Mean nearest-neighbour distance, band gap and density of crystals of space group P6_422, calculated values

Here are the mean nearest-neighbour distance, band gap and density of 15 crystals of space group P6_422. None of these values is taken from experiment: each comes from my own r2SCAN calculation in VASP 6.6.1.

```json
[
  {"crystal": "CO2", "mean nearest-neighbour distance (Å)": 1.3872, "band gap (eV)": 6.94, "density (g/cm³)": 3.0},
  {"crystal": "SiO2", "mean nearest-neighbour distance (Å)": 1.6087, "band gap (eV)": 6.29, "density (g/cm³)": 2.4},
  {"crystal": "GeO2", "mean nearest-neighbour distance (Å)": 1.7310, "band gap (eV)": 3.92, "density (g/cm³)": 3.5},
  {"crystal": "TiO2", "mean nearest-neighbour distance (Å)": 1.8116, "band gap (eV)": 3.87, "density (g/cm³)": 2.2},
  {"crystal": "SnO2", "mean nearest-neighbour distance (Å)": 1.9281, "band gap (eV)": 2.59, "density (g/cm³)": 3.7},
  {"crystal": "MgTe", "mean nearest-neighbour distance (Å)": 2.8294, "band gap (eV)": 2.42, "density (g/cm³)": 4.2},
  {"crystal": "FePO4", "mean nearest-neighbour distance (Å)": 1.5798, "band gap (eV)": 1.97, "density (g/cm³)": 2.6},
  {"crystal": "ZnTe", "mean nearest-neighbour distance (Å)": 2.6901, "band gap (eV)": 0.99, "density (g/cm³)": 6.2},
  {"crystal": "CrSi2", "mean nearest-neighbour distance (Å)": 2.4529, "band gap (eV)": 0.58, "density (g/cm³)": 5.2},
  {"crystal": "TaRu2", "mean nearest-neighbour distance (Å)": 2.6515, "band gap (eV)": 0.00, "density (g/cm³)": 13.9},
  {"crystal": "TaSi2", "mean nearest-neighbour distance (Å)": 2.5668, "band gap (eV)": 0.00, "density (g/cm³)": 9.1},
  {"crystal": "TaIr2", "mean nearest-neighbour distance (Å)": 2.6803, "band gap (eV)": 0.00, "density (g/cm³)": 20.0},
  {"crystal": "TaAg2", "mean nearest-neighbour distance (Å)": 2.7998, "band gap (eV)": 0.00, "density (g/cm³)": 12.6},
  {"crystal": "VSi2", "mean nearest-neighbour distance (Å)": 2.4722, "band gap (eV)": 0.00, "density (g/cm³)": 4.7},
  {"crystal": "TaAl2", "mean nearest-neighbour distance (Å)": 2.7100, "band gap (eV)": 0.00, "density (g/cm³)": 7.8}
]
```

In most cases, the crystal with the larger mean nearest-neighbour distance also has the higher density. The tendency does not hold for MgTe and TaRu2: although the mean nearest-neighbour distance of MgTe (2.8294 Å) is larger than that of TaRu2 (2.6515 Å), the density of MgTe (4.2 g/cm³) is lower than that of TaRu2 (13.9 g/cm³).

A further exception is TiO2 against CO2: TiO2 has the larger mean nearest-neighbour distance (1.8116 Å versus 1.3872 Å), but its density is lower, at 2.2 g/cm³ compared with 3.0 g/cm³. The mean nearest-neighbour distance ranges from 1.3872 Å for CO2 up to 2.8294 Å for MgTe. Although MgTe and TaAg2 have nearly equal mean nearest-neighbour distances, 2.8294 Å and 2.7998 Å, their densities of 4.2 g/cm³ and 12.6 g/cm³ are clearly different.